The table below lists 11 films with (10-10) faces that contain nitrogen. For each crystal it gives the mean nearest-neighbour distance and work function. All values were calculated with PBE in the unnamed code.

\begin{tabular}{lrrrr}
\hline
crystal & crystal structure & film & mean nearest-neighbour distance (Å) & work function (eV) \\
\hline
Ti3CN2(10-10) & P-3m1 & 7.9 Å & 1.985 & 3.89 \\
Sc4V3In2N9(10-10) & – & 8 Å, In at the surface & 2.040 & 4.69 \\
Lu2Sc4V3N9(10-10) & – & 8 Å, Lu at the surface & 2.065 & 3.35 \\
Sc2VN3(10-10) & P-3m1 & 13.3 Å & 2.082 & 2.96 \\
MoN(10-10) & P6\_3/mmc & 12.4 Å & 2.133 & 4.76 \\
Ta5Nb10C6N9(10-10) & – & 7 Å, C at the surface & 2.153 & 4.17 \\
Nb2InN3(10-10) & – & 8 Å, In at the surface & 2.195 & 3.93 \\
Zr2TaN3(10-10) & – & 8 Å, Ta at the surface & 2.204 & 3.78 \\
ZrN(10-10) & NiAs type & 8.3 Å & 2.243 & 3.42 \\
AlW2N(10-10) & P6\_3/mmc & 9.8 Å & 2.244 & 4.43 \\
Ta5Nb10P6N9(10-10) & – & 7 Å, P at the surface & 2.265 & 4.21 \\
\hline
\end{tabular}

We looked for a connection between the mean nearest-neighbour distance and the work function. In this table, none is clearly visible. Let us start with the work function. MoN(10-10) has the largest work function in the table, at 4.76 eV. Sc2VN3(10-10) has the smallest, at 2.96 eV.